Here we look at 13 crystals of space group I-42m. Their elastic constant C13, lattice parameter c and density were calculated with GFN1-xTB, using tblite, and are collected in the table.

```
crystal    C13 (GPa)    c (Å)  density (g/cm³)
Cu2HgI4         13.8  12.5421            5.919
Ge7Pb           50.3  11.8293            5.695
Cu2HgBr4        12.2  11.8381            5.415
In4SbP3         54.6  12.1439            4.972
Ga4SbAs2P       46.4  11.6468            4.883
In4AsP3         53.4  11.9830            4.837
Ga4SbAsP2       47.6  11.5439            4.596
InB3P4          86.6   9.8657            3.708
B4AsP3          89.6   9.2183            3.578
Al4As3P         55.5  11.1189            3.503
Al4SbAsP2       55.7  11.1899            3.434
Si7Sn           66.1  11.3356            2.856
Al4AsP3         53.7  11.1024            2.671
```

Of the crystals in the table, B4AsP3 has the highest elastic constant C13, 89.6 GPa, and Cu2HgBr4 the lowest, 12.2 GPa. Here the lattice parameter c and the elastic constant C13 tend to move in opposite directions. A case that runs against it is In4SbP3, whose lattice parameter c of 12.1439 Å exceeds the 11.6468 Å of Ga4SbAs2P, while its elastic constant C13 of 54.6 GPa is higher than the value for Ga4SbAs2P, 46.4 GPa. We see the same departure from the trend for Si7Sn and Al4AsP3. Although Si7Sn has a larger lattice parameter c than Al4AsP3 (11.3356 Å versus 11.1024 Å), its elastic constant C13 (66.1 GPa) is higher than that of Al4AsP3 (53.7 GPa). A mean elastic constant C13 of 60.3 GPa is found for the 9 crystals that contain phosphorus, and one of 35.6 GPa for the rest. Ge7Pb and Cu2HgBr4 have nearly the same lattice parameter c (11.8293 Å and 11.8381 Å), but clearly different elastic constants C13 (50.3 GPa and 12.2 GPa).